**Crystals of four elements: volume per atom, density and formation energy**

Calculated quantities: volume per atom, density and formation energy. Set: 11 crystals of four elements. Method: LDA. Program: CP2K.

```json
[
  {"crystal": "Sc2AlGa3N6", "structure": "P2/m", "volume per atom (Å³)": 9.688, "density (g/cm³)": 5.9, "formation energy (eV/atom)": -1.178},
  {"crystal": "Y2GaInSe6", "structure": "P-6m2", "volume per atom (Å³)": 26.264, "density (g/cm³)": 5.3, "formation energy (eV/atom)": -1.067},
  {"crystal": "Bi4PIO4", "structure": "C2/m", "volume per atom (Å³)": 19.160, "density (g/cm³)": 9.2, "formation energy (eV/atom)": -0.877},
  {"crystal": "Mg3SiGe2N6", "structure": "C2/m", "volume per atom (Å³)": 8.928, "density (g/cm³)": 5.1, "formation energy (eV/atom)": -0.857},
  {"crystal": "Mg4PbTe4Se", "structure": "R3m", "volume per atom (Å³)": 33.375, "density (g/cm³)": 4.4, "formation energy (eV/atom)": -0.709},
  {"crystal": "Cd4HgSe2S3", "structure": "R3m", "volume per atom (Å³)": 25.735, "density (g/cm³)": 5.8, "formation energy (eV/atom)": -0.534},
  {"crystal": "MgZn2Cd3Te6", "structure": "P31m", "volume per atom (Å³)": 31.338, "density (g/cm³)": 5.6, "formation energy (eV/atom)": -0.447},
  {"crystal": "BiSb2I2Cl", "structure": "Pmc2_1", "volume per atom (Å³)": 33.097, "density (g/cm³)": 6.2, "formation energy (eV/atom)": -0.424},
  {"crystal": "SiGe2Sn3N6", "structure": "C2/m", "volume per atom (Å³)": 11.741, "density (g/cm³)": 7.2, "formation energy (eV/atom)": -0.216},
  {"crystal": "Ge2SnPb3P6", "structure": "P31m", "volume per atom (Å³)": 27.042, "density (g/cm³)": 5.5, "formation energy (eV/atom)": 0.103},
  {"crystal": "Si5GeSnC5", "structure": "Cm", "volume per atom (Å³)": 12.285, "density (g/cm³)": 4.4, "formation energy (eV/atom)": 0.241}
]
```

From these data, no systematic connection between formation energy and volume per atom can be stated. Of the crystals in the table, 3 contain tin. Their mean formation energy is 0.043 eV/atom, compared with -0.762 eV/atom for the others. Formation energy ranges from -1.178 eV/atom for Sc2AlGa3N6 to 0.241 eV/atom for Si5GeSnC5.